Computed Debye temperature and Young's modulus for crystals of space group P3m1

Using MACE 0.3.16 at the MACE-MPA-0 level, we obtained the Debye temperature and Young's modulus of 9 crystals of space group P3m1, as listed below.

```
crystal      elastic Debye temperature (K)  Young's modulus (GPa)
NiRh2Ru                             455.81                 312.68
HfCr5CN5                            619.51                 312.07
TiCrC                               583.44                 222.43
YAlInN3                             479.49                 179.55
Si8Ge3Sn                            403.97                 104.17
MgZn4Cd3O8                          319.83                  79.39
Zn8TeSe3S4                          277.40                  67.70
Mg2Cd4Se3S3                         211.45                  41.22
Ge3Pb2C                             150.03                  33.37
```

There is a clear tendency for the Young's modulus to be higher in crystals whose Debye temperature is higher. Exceptions do occur. TiCrC has a higher Debye temperature than NiRh2Ru (583.44 K against 455.81 K), yet its Young's modulus is lower (222.43 GPa against 312.68 GPa). Of all entries, NiRh2Ru has the highest Young's modulus (312.68 GPa) and Ge3Pb2C the lowest (33.37 GPa).